# Calculated formation energy and lattice parameter a of crystals of space group Pm-3 that contain tungsten

Listed below are 6 crystals of space group Pm-3 that contain tungsten with their formation energy and lattice parameter a. All values were computed with PET-OMAD-S using UPET.

```
crystal  formation energy (eV/atom)   a (Å)
NbW7                          0.135  5.0587
W7Mo                          0.115  5.0286
Na7W                          0.897  6.0686
TiW7                          0.066  5.0285
AlPtW6                       -0.067  4.9703
TaW7                          0.111  5.0590
```

The table shows a broad positive relation between formation energy and lattice parameter a: a higher formation energy usually accompanies a larger lattice parameter a. Counter to this, NbW7 combines a higher formation energy than TaW7 (0.135 eV/atom against 0.111 eV/atom) with a smaller lattice parameter a (5.0587 Å against 5.0590 Å). Extremes of formation energy: maximum 0.897 eV/atom (Na7W), minimum -0.067 eV/atom (AlPtW6).